# Films with (10-10) faces: computed minimum direct gap, ionisation energy and electron affinity

This table lists the minimum direct gap, ionisation energy and electron affinity of 8 films with (10-10) faces. All values were calculated with PBE+D3(BJ) in GPAW 26.7.0. Before these calculations, the structures had been relaxed with PBE.

```
crystal         crystal structure                     film  minimum direct gap (eV)  ionisation energy (eV)  electron affinity (eV)
GaP(10-10)               wurtzite                   13.4 Å                     1.58                    5.21                    3.78
Mg2TeSe(10-10)                  –   7 Å, Se at the surface                     1.65                    5.82                    4.20
MgTe(10-10)              wurtzite                    4.0 Å                     2.86                    5.82                    2.96
Zn4TeS3(10-10)                  –  13 Å, Te at the surface                     0.76                    4.45                    3.69
InP(10-10)               wurtzite                    7.3 Å                     1.26                    5.17                    3.91
GeC(10-10)               wurtzite          8.4 Å, H-capped                     2.70                    4.46                    1.76
ZnS(10-10)                      –   13 Å, S at the surface                     2.17                    6.02                    3.85
LiZnSb(10-10)              P6_3mc                   15.5 Å                     0.64                    4.24                    3.90
```

The minimum direct gap spans a range from 0.64 eV for LiZnSb(10-10) to 2.86 eV for MgTe(10-10). Crystals with a higher ionisation energy tend to have a larger minimum direct gap as well. Compare GaP(10-10) with GeC(10-10). The ionisation energy is 5.21 eV for GaP(10-10) and 4.46 eV for GeC(10-10). By the tendency, you would expect the opposite of what we find: the minimum direct gap of GaP(10-10) is smaller, 1.58 eV against 2.70 eV. The mean minimum direct gap is 1.19 eV for the 3 crystals that contain zinc. It is 2.01 eV for all the others.